Here we look at 6 crystals of two elements. For each of them the table gives the mean nearest-neighbour distance, density, formation energy and band gap, calculated with PBEsol in VASP.

| crystal | structure | mean nearest-neighbour distance (Å) | density (g/cm³) | formation energy (eV/atom) | band gap (eV) |
|---|---|---|---|---|---|
| AlN | P6_3/mmc | 1.9062 | 3.483 | -1.4288 | 3.3 |
| WS3 | P4/mbm | 2.1665 | 3.665 | -0.1424 | 0.7 |
| WSe3 | P4/mbm | 2.2969 | 4.943 | 0.1208 | 0.2 |
| MnAg3 | P4/mmm | 2.8304 | 9.664 | 0.2147 | 0.0 |
| Pt2W | Cmcm | 2.7248 | 21.160 | -0.3654 | 0.0 |
| LaAu2 | P6/mmm | 2.9034 | 12.665 | -0.7836 | 0.0 |

Crystals with a larger band gap tend to have a lower density.

With PBEsol, calculated band gaps tend to come out smaller than the measured values.